## Computed mean nearest-neighbour distance, interlayer binding energy and minimum direct gap of selected sheets that contain antimony

For 8 sheets that contain antimony, the mean nearest-neighbour distance, interlayer binding energy and minimum direct gap were calculated with PBE+D3(BJ) using GPAW 26.7.0. The results are given in the table.

```
crystal	form	mean nearest-neighbour distance (Å)	binding energy of the two layers (J/m²)	minimum direct gap (eV)
BiSbTe3	parallel, Te over Te	3.046	0.24	0.802
BiSbTe2Se	parallel, Te over Se	3.008	0.44	0.487
Sb2Te2Se	parallel, Se over a deeper Te	2.946	0.45	0.396
Sb2TeSe2	turned 180°, Se over Sb	2.902	0.41	0.474
BiSbSe3	turned 180°, Se over Se	2.857	0.22	0.667
SbAsTeSe2	turned 180°, Se over As	2.770	0.41	0.553
GaSbSe2S	parallel, Se over Se	2.626	0.36	0.994
NbSbC2	turned 180°, Sb over C	2.090	0.38	1.353
```

The interlayer binding energy ranges from 0.22 J/m² for BiSbSe3 to 0.45 J/m² for Sb2Te2Se. A larger minimum direct gap is mostly accompanied by a lower interlayer binding energy in this table.

NbSbC2 and BiSbSe3 do not follow this trend. NbSbC2 has the larger minimum direct gap (1.353 eV against 0.667 eV), but its interlayer binding energy is higher (0.38 J/m² against 0.22 J/m²). The mean interlayer binding energy is 0.30 J/m² over the 3 entries that contain bismuth and 0.40 J/m² over all other entries.